This table holds bulk modulus and Debye temperature of 9 crystals that contain scandium, all worked out by calculation in CP2K 2026.2 with rev-vdW-DF2.

| crystal | structure | bulk modulus (GPa) | elastic Debye temperature (K) |
|---|---|---|---|
| ScB2 | P6/mmm | 192.3 | 1104 |
| ScCu | CsCl type | 94.0 | 362 |
| ScAg | CsCl type | 85.7 | 268 |
| ScNiSb | half-Heusler | 105.4 | 393 |
| Sc3GaSi | Pm-3m | 59.6 | 397 |
| ScN | rock salt | 205.4 | 893 |
| ScZn | CsCl type | 77.0 | 372 |
| CsRbNaScF6 | P4/nmm | 39.6 | 327 |
| Sc3GaGe | Pm-3m | 58.0 | 351 |

At the top of the range in bulk modulus stands ScN, with 205.4 GPa. At the bottom stands CsRbNaScF6, with 39.6 GPa. As a rule, though with exceptions, a crystal with a higher Debye temperature here also has a higher bulk modulus. One exception: Sc3GaSi has a higher Debye temperature than ScCu, 397 K against 362 K, but a lower bulk modulus, 59.6 GPa against 94.0 GPa. Sc3GaGe is another exception. It has the higher Debye temperature (351 K against 268 K for ScAg), yet its bulk modulus is lower, at 58.0 GPa against 85.7 GPa.